For 11 crystals that contain zinc, the band gaps were computed with PBEsol using VASP, and the results are collected in the following table. The mean atomic mass in the table is not a calculated result but follows from the chemical formula.

```
crystal             band gap (eV)  mean atomic mass (u)
ZnBi3 (Cu3Au type)           0.00                173.08
ZnAu (CsCl type)             0.00                131.18
Zn7CdTe8 (F-43m)             1.08                 99.43
Zn5Ru4Sn7 (P1)               0.00                 97.63
VZn7Te8 (F-43m)              0.00                 95.59
MgZnBe5CdTe8 (Cm)            1.59                 79.25
MgZnBe5CdTe8 (P1)            1.67                 79.25
ZnBr2 (fluorite)             0.00                 75.06
ZnS (Pnma)                   2.24                 48.72
ZnS (wurtzite)               2.16                 48.72
ZnO (P4_2/mnm)               2.53                 40.69
```

The band gaps roughly run against the mean atomic masses, with the smaller band gaps found mostly among the crystals of higher mean atomic mass. Compare Zn7CdTe8 and ZnBr2: the mean atomic mass is higher for Zn7CdTe8 (99.43 u against 75.06 u), whereas the band gap of Zn7CdTe8 is larger (1.08 eV against 0.00 eV). This does not follow the tendency.

A tendency of PBEsol to give band gaps smaller than measured ones is to be expected.